Below are band gap and formation energy of 9 crystals of space group I-4. None of the values is measured. They were computed in CP2K with PBEsol. The mean atomic mass column needs no calculation. The formula alone fixes it.

```
crystal     mean atomic mass (u)  band gap (eV)  formation energy (eV/atom)
Zr5SiN8                       43           1.54                       -1.45
NaLaHfSnO6                    56           3.74                       -2.69
ZrSi4C5                       26           1.78                       -0.11
TlGe2BiN4                     77           0.00                        0.34
TlGe2AsN4                     60           0.00                        0.44
TlGe2SbN4                     66           0.00                        0.38
Ba2WMoO8                      57           4.15                       -2.66
HfSi4C5                       35           1.75                       -0.15
Si4PbC5                       38           1.88                        0.16
```

The formation energy spans from -2.69 eV/atom for NaLaHfSnO6 to 0.44 eV/atom for TlGe2AsN4. The trend is negative. A higher formation energy usually comes with a smaller band gap. The trend fails for Si4PbC5 and Zr5SiN8. By formation energy, Si4PbC5 is ahead: 0.16 eV/atom against -1.45 eV/atom. By band gap, the result is larger for Si4PbC5: 1.88 eV against 1.54 eV. A mean formation energy of 0.39 eV/atom holds for the 3 crystals that contain germanium. The remaining ones average -1.15 eV/atom. Down one group: TlGe2AsN4 0.44 eV/atom, TlGe2SbN4 0.38 eV/atom, TlGe2BiN4 0.34 eV/atom. The formation energy falls at each step.